### Density and mean nearest-neighbour distance across crystals of space group Amm2

Logged here are 8 crystals of space group Amm2 with their density and mean nearest-neighbour distance, computed at the CHGNet 0.3.0 level using the chgnet package. Unlike the other columns, the mean atomic mass is not a computed quantity but follows from the formula.

| crystal | density (g/cm³) | mean atomic mass (u) | mean nearest-neighbour distance (Å) |
|---|---|---|---|
| WMoSi3Ge | 8.57 | 72.8 | 2.61 |
| CaTaNb2O6 | 6.91 | 50.3 | 2.07 |
| NaHf2FeO6 | 6.31 | 53.2 | 2.02 |
| NaLuTi2O6 | 5.38 | 39.0 | 1.95 |
| VIn2PO8 | 4.54 | 36.6 | 1.72 |
| Al3InAs2P2 | 3.63 | 50.9 | 2.43 |
| Si15Ge | 2.49 | 30.9 | 2.37 |
| Mg14AlGa | 2.07 | 27.3 | 3.08 |

For density, the extremes are WMoSi3Ge at 8.57 g/cm³ and Mg14AlGa at 2.07 g/cm³, the former being the highest and the latter the lowest in the set. By and large, the density rises with the mean atomic mass. Crystals whose mean atomic mass is higher tend to have a density that is higher. It does not hold for Al3InAs2P2 against NaLuTi2O6: mean atomic mass 50.9 u against 39.0 u, but density 3.63 g/cm³ against 5.38 g/cm³, so the density of Al3InAs2P2 is lower. Although the atoms of Al3InAs2P2 are heavier than those of NaLuTi2O6, Al3InAs2P2 comes out less dense. The reason is volume per atom: 23.329 Å³ against 12.034 Å³. CaTaNb2O6 and Al3InAs2P2 have almost the same mean atomic mass (50.3 u and 50.9 u), yet their values of density differ clearly: 6.91 g/cm³ against 3.63 g/cm³.